### Calculated distance to the site's neighbours and change in volume per atom of point defects in crystals that contain indium

For 14 point defects in crystals that contain indium, the distance to the site's neighbours and change in volume per atom below were computed with r2SCAN using the unnamed code.

| crystal | crystal structure | defect | mean distance to neighbours (Å) | change in volume (%) |
|---|---|---|---|---|
| GaInTe2 | I4/mcm | 25% S | 2.29 | -4.971 |
| Ti2InN | P6_3/mmc | Ga-doped, cell of 32 atoms | 2.99 | -1.198 |
| AlIn5As6 | Cm | P-doped, cell of 24 atoms | 2.55 | -0.828 |
| Ti3In | P6_3/mmc | Cd-doped, cell of 24 atoms | 2.94 | -0.174 |
| Sc2InN3 | Immm | C-doped, cell of 30 atoms | 2.29 | 0.830 |
| Sc3AlInN5 | Cm | C-doped, cell of 30 atoms | 2.26 | 0.873 |
| AlInP2 | P3m1 | Hg-doped, cell of 36 atoms | 2.56 | 0.948 |
| GaIn3As4 | R3m | Sb-doped, cell of 32 atoms | 2.71 | 1.566 |
| Ga4In2Sb5As | Pm | Pb-doped, cell of 24 atoms | 2.89 | 1.674 |
| InCuO2 | R-3m | 3.12% S | 2.00 | 1.720 |
| In2CuAu3 | P4mm | Hg-doped, cell of 24 atoms | 2.95 | 1.885 |
| MnIn2O4 | spinel | F-doped, cell of 28 atoms | 2.34 | 1.998 |
| CuInS2 | I-42d | 10% Ti | 2.43 | 2.209 |
| GaIn3AsN3 | Cm | 8.33% S, +1% biaxial strain in the (11-20) plane | 2.51 | 3.274 |

The largest distance to the site's neighbours belongs to Ga-doped Ti2InN (2.99 Å), the smallest to InCuO2 with 3.12% S (2.00 Å). In this table, change in volume per atom and distance to the site's neighbours show no clear relation.